Below are 13 point defects in crystals that contain silicon with their density of states near the Fermi level and outward shift of the neighbours. All values were calculated with PBE using Quantum ESPRESSO 7.5.

<table>
<tr><th>crystal</th><th>crystal structure</th><th>defect</th><th>DOS within 0.4 eV of the Fermi level (states/eV per atom)</th><th>mean outward shift of neighbours (Å)</th></tr>
<tr><td>Si5Ge2C3</td><td>P3m1</td><td>C vacancy (site 2 of 3), cell of 29 atoms</td><td>0.208</td><td>−0.26</td></tr>
<tr><td>W2SiGe</td><td>Pmm2</td><td>W vacancy (next to 2 Ge and 4 Si), cell of 31 atoms</td><td>0.465</td><td>−0.11</td></tr>
<tr><td>LuSi2</td><td>P6/mmm</td><td>Lu vacancy, cell of 35 atoms</td><td>0.467</td><td>−0.08</td></tr>
<tr><td>Si2GeC</td><td>P-4m2</td><td>Si-on-Ge antisite, −1% biaxial strain in the (001) plane, cell of 32 atoms</td><td>0.187</td><td>−0.04</td></tr>
<tr><td>Ti3NbSi4</td><td>Pmmm</td><td>Si vacancy (site 2 of 2), cell of 31 atoms</td><td>0.686</td><td>−0.03</td></tr>
<tr><td>LaFeSi</td><td>P4/nmm</td><td>Si vacancy, cell of 23 atoms</td><td>1.080</td><td>−0.02</td></tr>
<tr><td>Ti2SiGe</td><td>Pmmm</td><td>Si vacancy, cell of 31 atoms</td><td>0.740</td><td>−0.02</td></tr>
<tr><td>SrHfRu2Si2</td><td>P4mm</td><td>Si-on-Ru antisite, cell of 24 atoms</td><td>0.601</td><td>−0.01</td></tr>
<tr><td>SrAuSi3</td><td>I4mm</td><td>Si-on-Au antisite, cell of 25 atoms</td><td>0.260</td><td>−0.01</td></tr>
<tr><td>SrPtSi</td><td>P2_13</td><td>Si vacancy, cell of 23 atoms</td><td>0.420</td><td>0.01</td></tr>
<tr><td>TiTa2Si4Ge2</td><td>C2</td><td>Ti-on-Si antisite (next to 5 Si, 2 Ta and 3 Ti), cell of 27 atoms</td><td>0.364</td><td>0.03</td></tr>
<tr><td>WMoSi2</td><td>P-6m2</td><td>Si-on-W antisite, cell of 36 atoms</td><td>0.418</td><td>0.03</td></tr>
<tr><td>BaIn4Si3</td><td>P4/mmm</td><td>In-on-Si antisite (8-fold site), cell of 32 atoms</td><td>0.473</td><td>0.11</td></tr>
</table>

Among these, the In-on-Si antisite in BaIn4Si3 has the largest outward shift of the neighbours (0.11 Å) and the C vacancy in Si5Ge2C3 has the smallest outward shift of the neighbours (−0.26 Å). For this set, the density of states near the Fermi level and the outward shift of the neighbours look largely unrelated.

The density of states near the Fermi level hardly tells the W vacancy in W2SiGe and the In-on-Si antisite in BaIn4Si3 apart (0.465 states/eV per atom against 0.473 states/eV per atom). The outward shift of the neighbours does, with −0.11 Å against 0.11 Å. For the 5 crystals that contain germanium, the mean outward shift of the neighbours comes to −0.08 Å. The remaining crystals average 0.00 Å.